The 10 elemental crystals in the table below were treated with BLYP in VASP 6.6.1, and their calculated volume per atom and density are listed.

<table>
<tr><th>crystal</th><th>volume per atom (Å³)</th><th>density (g/cm³)</th></tr>
<tr><td>Rh (I4_1/amd)</td><td>16.55</td><td>10.32</td></tr>
<tr><td>Be (diamond)</td><td>15.39</td><td>0.97</td></tr>
<tr><td>Ga (P6/mmm)</td><td>22.10</td><td>5.24</td></tr>
<tr><td>Fe (Pm-3n)</td><td>10.92</td><td>8.49</td></tr>
<tr><td>Sn (diamond)</td><td>39.55</td><td>4.98</td></tr>
<tr><td>Pt (Pm-3m)</td><td>19.30</td><td>16.78</td></tr>
<tr><td>Fe (diamond)</td><td>15.00</td><td>6.18</td></tr>
<tr><td>Bi (Pm-3n)</td><td>35.39</td><td>9.81</td></tr>
<tr><td>Zn (diamond)</td><td>27.96</td><td>3.88</td></tr>
<tr><td>Bi (Pm-3m)</td><td>37.92</td><td>9.15</td></tr>
</table>

The data show no consistent trend linking the density to the volume per atom. The density equals the mean atomic mass divided by the volume per atom. With the mass in u and the volume in Å³, multiplying by 1.6605 gives the density in g/cm³. Of the crystals considered, Pt has the highest density, at 16.78 g/cm³, whereas Be, at 0.97 g/cm³, has the lowest.